**Substitution energy and change in volume per atom for a set of iron-doped crystals that contain selenium**

The substitution energy and change in volume per atom of 6 iron-doped crystals that contain selenium are collected here. Each value is the result of a calculation with PET-OMat-S in UPET 0.3.1.

```
crystal    crystal structure                      defect  substitution energy (eV)  change in volume (%)
GeSnSe4                  I-4  Fe-doped, cell of 30 atoms                     1.231                -2.747
CuSe2                   Pa-3  Fe-doped, cell of 24 atoms                    -0.696                -1.963
PtTeSe                 P-3m1  Fe-doped, cell of 24 atoms                     0.826                -1.178
MgSe             zinc blende  Fe-doped, cell of 54 atoms                     2.681                -0.586
Zn3Hg2Se5                R3m  Fe-doped, cell of 30 atoms                     1.433                -0.380
Cr2CuSe4              spinel  Fe-doped, cell of 28 atoms                     0.440                 1.295
```

The change in volume per atom is largest for Fe-doped Cr2CuSe4, at 1.295 %, and smallest for Fe-doped GeSnSe4, at -2.747 %. The change in volume per atom and the substitution energy show no clear relation in this table.

These energies are for neutral defects. The pure elements serve as the source and sink of atoms.